# Calculated effective electron mass, volume per atom and density of crystals that contain copper

The table lists the effective electron mass, volume per atom and density of 11 crystals that contain copper, calculated with PBE+U in VASP 6.6.1.

| crystal | electron mass (mₑ) | volume per atom (Å³) | density (g/cm³) |
|---|---|---|---|
| Cu2O (Pn-3m) | 0.66 | 13.090 | 6.05 |
| AlGaCu2O4 (P-3m1) | 0.44 | 10.796 | 5.53 |
| CuAg3SO (R3m) | 0.40 | 20.570 | 5.86 |
| CuCl (zinc blende) | 0.31 | 20.297 | 4.05 |
| InCuSeS (Cc) | 0.05 | 23.670 | 5.08 |
| CuBr (zinc blende) | 0.23 | 23.891 | 4.99 |
| Cu2S (Pn-3m) | 0.36 | 20.420 | 4.31 |
| K2CuSb (Cmcm) | 0.21 | 33.695 | 3.25 |
| CsRbHf2Cu2N4 (I-42m) | 0.33 | 19.358 | 6.51 |
| CuI (zinc blende) | 0.19 | 28.833 | 5.48 |
| Cu2Ag2SO (Cmm2) | 0.42 | 19.102 | 5.66 |

As a tendency, crystals whose effective electron mass is larger have a smaller volume per atom. A counterexample is CuAg3SO, whose effective electron mass of 0.40 mₑ is larger than the 0.31 mₑ of CuCl, while its volume per atom, 20.570 Å³, is larger than the 20.297 Å³ found for CuCl. The series CuCl 0.31 mₑ, CuBr 0.23 mₑ, CuI 0.19 mₑ changes one element down a group, and the effective electron mass decreases at each step.